### Table of crystals of space group Fm-3m with formation energy and density

The table lists 11 crystals of space group Fm-3m. For each crystal it gives the formation energy and density. All values were calculated with MACE-MPA-0+D3(BJ) in MACE.

| crystal | formation energy (eV/atom) | density (g/cm³) |
|---|---|---|
| Rb2SnBr6 | −1.540 | 4.21 |
| Cs2SnBr6 | −1.584 | 4.44 |
| Cs3SbBr6 | −1.590 | 3.58 |
| K3BiCl6 | −1.747 | 2.56 |
| Cs3ScBr6 | −2.048 | 3.56 |
| La2ZnSnO6 | −2.587 | 7.15 |
| Sr2NbGaO6 | −2.889 | 5.75 |
| Sr2ZrSnO6 | −2.976 | 5.70 |
| NaLaZr2O6 | −3.217 | 5.17 |
| Ba2ZrTiO6 | −3.393 | 6.06 |
| Sr2HfTiO6 | −3.496 | 6.37 |

Crystals with a higher formation energy mostly have a lower density. This is a tendency, not a strict rule. Rb2SnBr6 and K3BiCl6 go against this tendency. Rb2SnBr6 has the higher formation energy, −1.540 eV/atom against −1.747 eV/atom. Yet its density is higher, 4.21 g/cm³ against 2.56 g/cm³. 6 crystals contain oxygen. Their mean density is 6.03 g/cm³. The mean for the others is 3.67 g/cm³. The density ranges from 2.56 g/cm³ to 7.15 g/cm³. The low end is K3BiCl6. The high end is La2ZnSnO6.

Not all of these crystals are known to be makeable. Calculations like these cannot decide that. Some exist only on paper.